## Table of mean nearest-neighbour distance and density for crystals that contain oxygen

The table lists mean nearest-neighbour distance and density for 17 crystals that contain oxygen, calculated with MS1 in VASP. The mean atomic mass follows directly from each formula and is not an output of the calculations.

```
crystal     structure  mean nearest-neighbour distance (Å)  mean atomic mass (u)  density (g/cm³)
Ca6SiSnO2       Fm-3m                               2.6002                  41.9             3.14
Ca6SiGeO2      P4/mmm                               2.5692                  37.3             2.89
Ca3SiO          Pm-3m                               2.5678                  32.9             2.56
HgO         rock salt                               2.4467                 108.3            12.28
Bi2O3           P-3m1                               2.3873                  93.2            10.00
Ba3Tl2O6       I4/mmm                               2.3086                  83.3             7.38
Y2O3            P-3m1                               2.2737                  45.2             5.49
Ba3In2O6       I4/mmm                               2.2615                  67.1             6.32
BaSrBi2O6          Cm                               2.2541                  73.9             7.49
PbO2           rutile                               2.1928                  79.7             9.13
BaZnO2           Cmcm                               2.1879                  58.7             6.19
BaSrSb2O6          Cm                               2.1629                  56.4             6.24
In2O3            C2/m                               2.0991                  55.5             6.86
AlGa2Ag3O6       C2/m                               1.9845                  48.8             6.88
ReO3           P6_322                               1.9006                  58.6             8.44
Sc2Ge2O7         C2/m                               1.8085                  31.6             4.14
SiGe3N4O2          P1                               1.7285                  33.4             4.17
```

No crystal in the table exceeds HgO in density (12.28 g/cm³), and none falls below Ca3SiO (2.56 g/cm³). On the whole, the mean atomic mass is higher for crystals whose density is higher. The tendency fails for AlGa2Ag3O6 compared with BaZnO2. Its density is higher (6.88 g/cm³ against 6.19 g/cm³), but its mean atomic mass is lower (48.8 u against 58.7 u). Volume per atom: 15.7 Å³ for BaZnO2, 11.8 Å³ for AlGa2Ag3O6. This difference is why BaZnO2 is the less dense crystal, although its atoms are heavier. Mean density: 2.86 g/cm³ for the 3 crystals that contain calcium, 7.21 g/cm³ for the remaining ones.